**Computed mean nearest-neighbour distance, Young's modulus, formation energy and bulk modulus for a set of crystals of space group R3**

All entries in the table below, the mean nearest-neighbour distance, Young's modulus, formation energy and bulk modulus of 12 crystals of space group R3, are results of calculations with SevenNet-0 performed in SevenNet.

| crystal | mean nearest-neighbour distance (Å) | Young's modulus (GPa) | formation energy (eV/atom) | bulk modulus (GPa) |
|---|---|---|---|---|
| SrYTiB2O7 | 1.605 | 20 | -2.8575 | 64 |
| ZnCdGeSnO6 | 1.954 | 101 | -1.5112 | 89 |
| LuSc3Al2Ga2O12 | 1.958 | 204 | -2.9939 | 169 |
| Li2NbOsO6 | 1.979 | 163 | -1.9243 | 115 |
| Ti3InO6 | 1.997 | 120 | -2.5639 | 107 |
| TiIn3O6 | 2.082 | 119 | -1.9192 | 131 |
| Na5Li3HfO6 | 2.099 | 89 | -1.9425 | 64 |
| CaCdSn2O6 | 2.122 | 125 | -1.8982 | 128 |
| La2ScInO6 | 2.177 | 137 | -3.0460 | 114 |
| MgZn5S6 | 2.369 | 73 | -0.9028 | 67 |
| Ga6AsP5 | 2.390 | 80 | -0.4148 | 72 |
| CsTlPb2F6 | 2.510 | 26 | -2.3031 | 28 |

Of the crystals in the table, LuSc3Al2Ga2O12 has the highest bulk modulus, at 169 GPa, and CsTlPb2F6 the lowest, at 28 GPa. Crystals with a higher Young's modulus mostly show a higher bulk modulus too, even if a few do not follow this pattern. The tendency breaks down for La2ScInO6 and TiIn3O6: La2ScInO6 has the higher Young's modulus of the two (137 GPa against 119 GPa), yet its bulk modulus (114 GPa) is lower than that of TiIn3O6 (131 GPa).